### Calculated work function, mean nearest-neighbour distance, density of states near the Fermi level and surface energy of films with (111) faces

Calculations with LDA in VASP 6.6.1 yielded the work function, mean nearest-neighbour distance, density of states near the Fermi level and surface energy of 12 films with (111) faces, which are listed below.

| crystal | crystal structure | film | work function (eV) | mean nearest-neighbour distance (Å) | DOS within 0.2 eV of the Fermi level (states/eV per atom) | surface energy (J/m²) |
|---|---|---|---|---|---|---|
| InPd3(111) | Cu3Au type | 6.8 Å | 5.069 | 2.7450 | 0.82 | 1.50 |
| FeNi3(111) | Cu3Au type | 8.0 Å | 5.452 | 2.3866 | 0.88 | 2.54 |
| Mg3Cd(111) | Cu3Au type | 10.0 Å | 4.077 | 3.0524 | 0.46 | 0.63 |
| Ru(111) | fcc | 13.0 Å | 5.385 | 2.6029 | 1.22 | 2.92 |
| W(111) | bcc | 7.4 Å | 4.602 | 2.5599 | 0.82 | 4.15 |
| Ni(111) | fcc | 13.8 Å | 5.504 | 2.4106 | 1.74 | 2.49 |
| CoSi2(111) | fluorite | 15.3 Å | 5.270 | 2.2771 | 0.46 | 1.77 |
| LuMg3(111) | Cu3Au type | 10.4 Å | 3.743 | 3.0999 | 0.81 | 0.95 |
| PtSn2(111) | fluorite | 3.8 Å | 4.281 | 2.7446 | 0.71 | 0.81 |
| Au(111) | fcc | 4.7 Å | 5.867 | 2.8665 | 0.31 | 1.11 |
| NiSi2(111) | fluorite | 12.4 Å | 4.689 | 2.3011 | 0.31 | 1.27 |
| Sn(111) | fcc | 8.2 Å | 3.935 | 3.1549 | 0.61 | 0.48 |

The mean nearest-neighbour distance ranges from 2.2771 Å for CoSi2(111) to 3.1549 Å for Sn(111). The surface energy tends to be lower where the mean nearest-neighbour distance is larger, although the trend is not strict. Not all crystals follow this pattern. The mean nearest-neighbour distance is larger for Ru(111) (2.6029 Å) than for NiSi2(111) (2.3011 Å), whereas the surface energy of Ru(111) (2.92 J/m²) is higher than that of NiSi2(111) (1.27 J/m²).